Here are the minimum optical phonon frequency, elastic constant C11, elastic constant C44 and maximum zone-centre phonon frequency without LO shift of 20 crystals with the Heusler structure. None of these values is taken from experiment: each comes from my own PET-OMat-S calculation in UPET 0.3.1.

```
crystal,min. optical phonon at Γ (cm⁻¹),C11 (GPa),C44 (GPa),"max. phonon at Γ, no LO shift (cm⁻¹)"
Ac2ZnGe,87.98,67.90,24,117.5
VNi2Pb,105.82,127.24,26,169.1
CuAgAu2,84.15,115.12,39,155.8
FeNi2Sb,121.07,111.44,43,187.3
MgCdAg2,85.01,75.76,46,193.9
Zr2HfGa,106.33,85.44,52,165.2
ScZr2Al,121.05,68.81,60,240.8
AlNi2Ag,162.85,138.15,64,264.9
Ga2CoCu,121.41,142.63,68,190.0
Ti2CrPt,191.37,293.27,69,267.7
V2FeSi,136.08,139.13,76,354.0
GaCoW2,44.70,121.42,82,226.0
Ni2PdSn,146.97,139.74,84,211.1
ZrFe2Sn,196.09,283.41,94,227.4
AlNi2Ru,135.97,155.87,97,281.4
Mn2MoSi,168.63,414.32,99,320.0
AlRu2Mo,172.29,298.22,99,300.0
TiCo2Sn,192.83,260.25,100,223.8
AlGaNi2,151.55,185.96,103,296.1
Al2CoRu,209.29,307.72,119,339.6
```

Among these crystals, the elastic constant C11 of Mn2MoSi is highest, at 414.32 GPa, while that of Ac2ZnGe is lowest, at 67.90 GPa. In most cases, the crystal with the higher minimum optical phonon frequency also has the higher elastic constant C11. The tendency does not hold for ScZr2Al and GaCoW2: although the minimum optical phonon frequency of ScZr2Al (121.05 cm⁻¹) is higher than that of GaCoW2 (44.70 cm⁻¹), the elastic constant C11 of ScZr2Al (68.81 GPa) is lower than that of GaCoW2 (121.42 GPa). I average the elastic constant C11 separately: 253.94 GPa for the 3 crystals that contain ruthenium, and 162.94 GPa for the rest.